Table of surface energy and band gap for films with (010) faces that contain aluminium

The table below lists surface energy and band gap for 8 films with (010) faces that contain aluminium, calculated with PBE in GPAW 26.7.0.

```
crystal          crystal structure    film  surface energy (J/m²)  band gap (eV)
KLaAl8(010)                   C2/m   6.6 Å                  0.815            0.0
Sc2AlIn2N5(010)               Imm2   9.2 Å                  0.839            1.0
TiAl4W(010)                   Amm2   3.9 Å                  1.773            0.0
Al4InAs2P3(010)                 Cm   8.0 Å                  0.712            1.3
TiNbAl6(010)                  C2/m   5.8 Å                  1.901            0.0
AlGaSbAs(010)                   Cm   6.3 Å                  0.521            0.7
BeAl2Ni3(010)                 Cmmm  18.0 Å                  1.420            0.0
Al2NiAg(010)                  C2/m   4.3 Å                  1.328            0.0
```

The highest surface energy in the table belongs to TiNbAl6(010) at 1.901 J/m², the lowest to AlGaSbAs(010) at 0.521 J/m². Crystals with a larger band gap mostly have a lower surface energy. An exception: Sc2AlIn2N5(010) has a band gap of 1.0 eV against 0.0 eV for KLaAl8(010), so the larger value, but a surface energy of 0.839 J/m² against 0.815 J/m², which is higher.